The table lists the mean nearest-neighbour distance and density of 20 crystals that contain tungsten, calculated with PBE in CP2K 2026.2. Unlike the other columns, the mean atomic mass was not calculated but taken from the formula.

| crystal | mean atomic mass (u) | mean nearest-neighbour distance (Å) | density (g/cm³) |
|---|---|---|---|
| Ta3Pt5W2 (P4/mmm) | 189 | 2.79 | 19.6 |
| WTe2 (Pa-3) | 146 | 2.77 | 9.6 |
| NbW2Mo (Imm2) | 139 | 2.76 | 14.0 |
| Ta2WMo2 (I4mm) | 148 | 2.76 | 14.8 |
| W4Mo (R-3m) | 166 | 2.75 | 17.2 |
| W3Mo (R-3m) | 162 | 2.75 | 16.8 |
| Hf2Ti3W3Si8 (Pmm2) | 80 | 2.61 | 8.5 |
| Ta2Nb2WGe5 (R-3m) | 109 | 2.61 | 10.1 |
| Pt3WSi4 (Pm) | 110 | 2.47 | 12.0 |
| TiAlWC (P-3m1) | 68 | 2.28 | 8.3 |
| ReW2S6O3 (Cmmm) | 66 | 2.11 | 4.9 |
| TiWC (Pna2_1) | 81 | 2.10 | 10.8 |
| Zr2HfWO8 (P-4m2) | 56 | 2.08 | 8.4 |
| ZrHfW2N4O4 (Cm) | 63 | 1.93 | 7.5 |
| WTeO6 (R-3) | 51 | 1.92 | 6.7 |
| NbW2O8 (Amm2) | 54 | 1.91 | 7.5 |
| W3MoO12 (P4/mmm) | 52 | 1.90 | 6.3 |
| Ca2WSeO8 (I-4) | 39 | 1.87 | 4.9 |
| CrW2O9 (Cmmm) | 47 | 1.86 | 5.4 |
| WPO5 (Pnma) | 42 | 1.63 | 4.9 |

On the whole, the mean atomic mass and the mean nearest-neighbour distance rise together, with a higher mean atomic mass mostly matching a larger mean nearest-neighbour distance. A departure from this pattern appears for W4Mo and WTe2. The mean atomic mass is higher for W4Mo (166 u) than for WTe2 (146 u), yet the mean nearest-neighbour distance is smaller for W4Mo (2.75 Å) than for WTe2 (2.77 Å). The same kind of deviation occurs for W3Mo and NbW2Mo. W3Mo shows the higher mean atomic mass of the two, 162 u compared with 139 u. Its mean nearest-neighbour distance is still smaller than that of NbW2Mo, 2.75 Å compared with 2.76 Å. The largest mean nearest-neighbour distance in the table belongs to Ta3Pt5W2, at 2.79 Å, and the smallest mean nearest-neighbour distance to WPO5, at 1.63 Å.